The surface energy, electron affinity and mean nearest-neighbour distance of films that contain cadmium, as calculated

The table lists surface energy, electron affinity and mean nearest-neighbour distance for 20 films that contain cadmium. I calculated every value with HSE06, running the unnamed code.

```
crystal             crystal structure    film  surface energy (J/m²)  electron affinity (eV)  mean nearest-neighbour distance (Å)
CdHg2Se2S(100)                 Cmc2_1  19.2 Å                  0.132                   4.886                                2.584
Zn2Cd3Te3S2(11-20)                R3m   6.4 Å                  0.214                   3.503                                2.535
ZnCd2Hg2S5(010)                    Cm   6.1 Å                  0.352                   3.974                                2.416
CdSiP2(110)                     I-42d  18.0 Å                  0.777                   4.128                                2.312
CdHgS2(100)                    Pna2_1  10.8 Å                  0.265                   4.464                                2.483
Cd4HgTe4Se(010)                  Imm2  11.4 Å                  0.256                   4.188                                2.743
Mg2CdSe3(010)                      Cc  12.7 Å                  0.405                   3.660                                2.553
Cd3Hg2SeS4(100)                 I-4m2   6.3 Å                  0.336                   4.095                                2.508
CdGeN2(010)                    Pna2_1  13.7 Å                  1.555                   4.206                                1.925
Mg2Cd3Te3Se2(010)                  Cm   6.7 Å                  0.334                   3.375                                2.636
CdSnO3(11-20)                     R3c   5.5 Å                  1.030                   4.653                                2.044
Zn2Cd2SeS3(11-20)                 R3m   4.0 Å                  0.296                   3.337                                2.353
Mg2ZnCdSe4(100)                 I-42m   5.9 Å                  0.996                   4.881                                2.387
Mg2CdHgTe4(11-20)                P3m1   4.6 Å                  0.202                   3.057                                2.737
Cd2SiSnP4(100)                    I-4   5.8 Å                  0.743                   3.611                                2.361
CdSn4Se5(110)                    I4/m  13.2 Å                  0.141                   3.555                                2.723
Zn4CdTe4Se(100)                  Imm2   6.4 Å                  0.302                   3.296                                2.561
InCdAgSe3(010)                     Cm   4.3 Å                  0.233                   3.671                                2.545
GaCdSbSe(11-20)                   R3m  19.4 Å                  0.394                   3.942                                2.554
Mg2CdSeS2(010)                 Cmc2_1  10.7 Å                  0.474                   3.409                                2.437
```

Crystals with a larger mean nearest-neighbour distance mostly have a lower surface energy, though not in every case. Against this, Mg2CdSe3(010) has a larger mean nearest-neighbour distance than Zn2Cd2SeS3(11-20) (2.553 Å against 2.353 Å), while its surface energy is higher: 0.405 J/m² against 0.296 J/m². In terms of mean nearest-neighbour distance, the range runs from 1.925 Å for CdGeN2(010) up to 2.743 Å for Cd4HgTe4Se(010). Take ZnCd2Hg2S5(010) and Mg2ZnCdSe4(100). Their mean nearest-neighbour distance is almost equal (2.416 Å against 2.387 Å), while their surface energy differs clearly (0.352 J/m² against 0.996 J/m²).